### Maximum zone-centre phonon frequency without LO shift, volume per atom and formation energy of crystals of space group Cm: calculated values

Please find below the maximum zone-centre phonon frequency without LO shift, volume per atom and formation energy of 12 crystals of space group Cm, which I calculated with PET-OMat-S in UPET.

| crystal | max. phonon at Γ, no LO shift (cm⁻¹) | volume per atom (Å³) | formation energy (eV/atom) |
|---|---|---|---|
| Pt4Si3Ge | 394.9 | 15.7 | -0.6094 |
| Ti3CrCN3 | 683.4 | 9.5 | -1.2488 |
| Zn3Cd3Te5Se | 184.2 | 31.8 | -0.4659 |
| CoCu4Ag | 238.3 | 12.7 | 0.1916 |
| Y2Sc2GaN5 | 570.5 | 12.7 | -1.4143 |
| Co5Pt3Si8 | 427.0 | 13.1 | -0.5885 |
| Nb3Te5Se | 264.5 | 25.4 | -0.4375 |
| Ga8In2Sb5As5 | 240.5 | 28.0 | -0.1998 |
| Al2GaAsP2 | 429.5 | 21.8 | -0.5027 |
| Si2GePb5 | 265.7 | 34.5 | 0.3802 |
| SiC11 | 1258.2 | 6.5 | 0.2907 |
| GaIn3Sb4 | 187.4 | 34.9 | -0.1105 |

Of the crystals in the table, GaIn3Sb4 has the largest volume per atom, at 34.9 Å³, and SiC11 has the smallest volume per atom, at 6.5 Å³. There is a general tendency for the volume per atom to be smaller where the maximum zone-centre phonon frequency without LO shift is higher. For Al2GaAsP2 and CoCu4Ag the tendency is reversed. The maximum zone-centre phonon frequency without LO shift is 429.5 cm⁻¹ for Al2GaAsP2 and 238.3 cm⁻¹ for CoCu4Ag, while the volume per atom is 21.8 Å³ and 12.7 Å³, so that the volume per atom of Al2GaAsP2 is larger despite its higher maximum zone-centre phonon frequency without LO shift. Likewise, Si2GePb5 has a higher maximum zone-centre phonon frequency without LO shift than Ga8In2Sb5As5, at 265.7 cm⁻¹ against 240.5 cm⁻¹, but a larger volume per atom, at 34.5 Å³ against 28.0 Å³. Although the maximum zone-centre phonon frequency without LO shift of CoCu4Ag and that of Ga8In2Sb5As5 are almost equal, at 238.3 cm⁻¹ and 240.5 cm⁻¹, their volume per atom differs clearly: 12.7 Å³ against 28.0 Å³.